Films with (010) faces: surface energy and mean nearest-neighbour distance

MACE 0.3.16 calculations with MACE-MPA-0 give the surface energy and mean nearest-neighbour distance of the 7 films with (010) faces listed here.

```
crystal          crystal structure    film  surface energy (J/m²)  mean nearest-neighbour distance (Å)
Ba2Sn(010)                    Pnma  11.1 Å                    0.4                                 3.48
InBi(010)                     Immm  18.6 Å                    0.2                                 3.11
NiSb2(010)                    Pnnm  12.8 Å                    0.6                                 2.54
AlGa3SbAs3(010)                 Cm   4.1 Å                    0.5                                 2.47
Ni2SiGe(010)                Pmc2_1  16.9 Å                    1.9                                 2.31
MgSnO2(010)                 P2_1/m   3.6 Å                    0.7                                 2.02
SnSiO4(010)                   Cmmm  16.3 Å                    1.1                                 1.86
```

Mean nearest-neighbour distance and surface energy tend to move in opposite directions across the table. The trend does not hold for Ba2Sn(010) and InBi(010): with a larger mean nearest-neighbour distance (3.48 Å against 3.11 Å), Ba2Sn(010) has a higher surface energy (0.4 J/m² against 0.2 J/m²). Among these crystals, Ba2Sn(010) shows the largest mean nearest-neighbour distance and SnSiO4(010) the smallest, with 3.48 Å and 1.86 Å.